My calculations with r2SCAN in VASP gave the formation energies of the 7 crystals of space group Pm shown in the table. I did not calculate the mean atomic mass, since it can be worked out from the chemical formula alone.

| crystal | formation energy (eV/atom) | mean atomic mass (u) |
|---|---|---|
| Si3GeSn2P8 | 0.107 | 46 |
| HfMoO5 | -2.731 | 51 |
| CsRb3As4O8 | -1.667 | 51 |
| Ga5In3C6 | 0.671 | 55 |
| Si4Ge3Sn2Pb2C5 | 0.557 | 65 |
| AlGa2In5Sb5P3 | -0.245 | 90 |
| ZrHf5N4 | -1.682 | 104 |

Of all the crystals in the table, Ga5In3C6 has the highest formation energy (0.671 eV/atom) and HfMoO5 the lowest (-2.731 eV/atom). Comparing the formation energy with the mean atomic mass, I did not see a consistent pattern in these crystals. Although the formation energy of CsRb3As4O8 (-1.667 eV/atom) hardly differs from that of ZrHf5N4 (-1.682 eV/atom), the mean atomic mass is 51 u in one case and 104 u in the other.